We list below the shortest interatomic distance and width of the top valence band of 6 elemental crystals. None of these numbers is measured: all come from PBEsol calculations run in the unnamed plane-wave code.

| crystal | shortest distance (Å) | top valence band width (eV) |
|---|---|---|
| C (diamond) | 1.54 | 8.5 |
| B (I4_132) | 1.64 | 2.5 |
| S (P3_221) | 2.06 | 0.5 |
| Si (Cmcm) | 2.33 | 2.0 |
| Si (diamond) | 2.35 | 3.9 |
| Se (P3_121) | 2.44 | 2.6 |

Of all the crystals in the table, C has the largest width of the top valence band, 8.5 eV, and S the smallest, 0.5 eV. For these crystals, the shortest interatomic distance does not rise or fall in any regular way with the width of the top valence band.